# Comparing crystals of three elements by net spin moment per atom and mean nearest-neighbour distance

For 9 crystals of three elements, the table gives the net spin moment per atom and mean nearest-neighbour distance as calculated with PBE. The calculations were run in the unnamed code. The mean atomic mass is taken from the formula of each crystal and does not come from the calculations.

```
crystal	net moment per atom (μB)	mean nearest-neighbour distance (Å)	mean atomic mass (u)
Fe2CoPd (P4/mmm)	1.94	2.518	69
Co3RuN (C2)	0.75	1.875	58
Cu4P2O9 (P-1)	0.13	1.684	31
GaFe2O4 (Imma)	0.06	1.963	35
FePdPt (Cm)	1.26	2.615	119
ZrCrN2 (P-3m1)	0.59	2.174	43
Ti2FeCo (P4/mmm)	0.22	2.572	53
VInO3 (R32)	0.40	2.054	43
Cu2SnO4 (spinel)	0.29	2.045	44
```

As a general tendency, the net spin moment per atom and the mean atomic mass rise together: crystals whose net spin moment per atom is larger usually have a higher mean atomic mass. Ti2FeCo and ZrCrN2 are one counterexample. The net spin moment per atom of ZrCrN2 (0.59 μB) is larger than that of Ti2FeCo (0.22 μB), but the mean atomic mass of ZrCrN2 (43 u) is lower than that of Ti2FeCo (53 u).